Summary of elastic constant C12, elastic constant C44 and minimum optical phonon frequency in crystals of three elements

Below are 7 crystals of three elements with their elastic constant C12, elastic constant C44 and minimum optical phonon frequency, all computed at the MACE-MPA-0 level using MACE.

| crystal | structure | C12 (GPa) | C44 (GPa) | min. optical phonon at Γ (cm⁻¹) |
|---|---|---|---|---|
| TiHgPt2 | Heusler | 186.3 | 22.93 | 53 |
| Al2CoCu | Heusler | 148.0 | 102.37 | 136 |
| La2NiS4 | I4/mmm | 72.4 | 20.65 | 23 |
| GaNi3Bi | P-6m2 | 108.9 | 18.94 | 40 |
| Sc5GaN6 | P-3m1 | 109.0 | 121.02 | 86 |
| Li6BiAs | P4/mmm | -10.2 | 44.44 | 33 |
| SrGeS3 | cubic perovskite | 28.2 | 15.60 | -109 |

Looking across the table, elastic constant C12 and minimum optical phonon frequency mostly move together, a higher elastic constant C12 usually meaning a higher minimum optical phonon frequency. Compare TiHgPt2 and Al2CoCu: TiHgPt2 has the higher elastic constant C12, 186.3 GPa against 148.0 GPa, yet its minimum optical phonon frequency of 53 cm⁻¹ is lower than the 136 cm⁻¹ found for Al2CoCu. Of all entries, Al2CoCu has the highest minimum optical phonon frequency, at 136 cm⁻¹, and SrGeS3 the lowest, at -109 cm⁻¹.

Imaginary phonon frequencies appear in the table as negative numbers. Their presence means this form of the structure is not stable.